### Crystals that contain nickel, c-axis Drude plasma energy, mean nearest-neighbour distance and basal-plane product of resistivity and mean free path

Here you find 6 crystals that contain nickel, each with its c-axis Drude plasma energy, mean nearest-neighbour distance and basal-plane product of resistivity and mean free path. These numbers come from r2SCAN calculations run in the unnamed plane-wave code.

| crystal | c-axis Drude plasma energy (eV) | mean nearest-neighbour distance (Å) | basal-plane product of resistivity and mean free path (×10⁻¹⁶ Ω m²) |
|---|---|---|---|
| NiPdGe (P4/nmm) | 3.3 | 2.39 | 25.882 |
| LuNi2B2C (I4/mmm) | 4.7 | 1.84 | 9.525 |
| NiRhRu2 (P3m1) | 6.1 | 2.56 | 5.438 |
| NiRu (P4/nmm) | 6.2 | 2.52 | 3.975 |
| NiRu (P4/mmm) | 7.3 | 2.57 | 4.455 |
| NiIr (R-3m) | 7.6 | 2.57 | 4.536 |

In most cases, the crystal with the larger mean nearest-neighbour distance also has the higher c-axis Drude plasma energy. An exception: NiPdGe has a mean nearest-neighbour distance of 2.39 Å and LuNi2B2C one of 1.84 Å, so the mean nearest-neighbour distance of NiPdGe is larger. Even so, the c-axis Drude plasma energy of NiPdGe (3.3 eV) is lower than that of LuNi2B2C (4.7 eV).